I calculated the minimum direct gap and electron affinity of 18 films that contain tellurium with HSE06, using VASP, and the table lists the results. The structures used here had been relaxed beforehand with PBE, not with the method of the calculations themselves.

| crystal | crystal structure | film | minimum direct gap (eV) | electron affinity (eV) |
|---|---|---|---|---|
| Cs2TeCl6(111) | Fm-3m | 18.7 Å | 3.702 | 3.098 |
| MgTe(110) | zinc blende | 16.1 Å | 3.212 | 3.169 |
| ZnTe(110) | zinc blende | 4.4 Å | 3.206 | 2.758 |
| MgZnTe2(100) | Pmn2_1 | 8.9 Å | 3.106 | 3.050 |
| Na2Au2TeSe(010) | Amm2 | 9.3 Å | 2.930 | 2.911 |
| MgCdTe2(11-20) | R3m | 7.0 Å | 2.624 | 3.381 |
| BaTe(110) | rock salt | 10.0 Å | 2.545 | 2.220 |
| Hg2TeSe(11-20) | P3m1 | 4.6 Å | 2.164 | 3.690 |
| La2TeO2(101) | I4/mmm | 7.9 Å | 2.092 | 1.092 |
| Pb2TeSe(11-20) | R-3m | 4.5 Å | 1.977 | 3.317 |
| HgTe(110) | zinc blende | 4.7 Å | 1.920 | 3.606 |
| CdHgTeSe(11-20) | R3m | 6.8 Å | 1.771 | 3.993 |
| SnPbTeS(11-20) | R3m | 8.8 Å | 1.596 | 3.443 |
| Zn2Hg2TeSe2S(11-20) | R3m | 10.7 Å | 1.589 | 4.360 |
| Ge5Te3SeS(010) | Cm | 4.1 Å | 1.549 | 3.793 |
| Ge2TeS(010) | Cm | 12.1 Å | 1.421 | 3.933 |
| B2Te5(100) | I4/m | 16.0 Å | 1.301 | 4.272 |
| Pb5Te2Se3(100) | C2/m | 19.4 Å | 1.032 | 3.997 |

I find the largest electron affinity for Zn2Hg2TeSe2S(11-20) and the smallest for La2TeO2(101), at 4.360 eV and 1.092 eV respectively. On the whole, the electron affinity is smaller where the minimum direct gap is larger. Compare MgTe(110) and La2TeO2(101). Although the minimum direct gap of MgTe(110) (3.212 eV) is larger than that of La2TeO2(101) (2.092 eV), the electron affinity of MgTe(110) (3.169 eV) is larger than that of La2TeO2(101) (1.092 eV).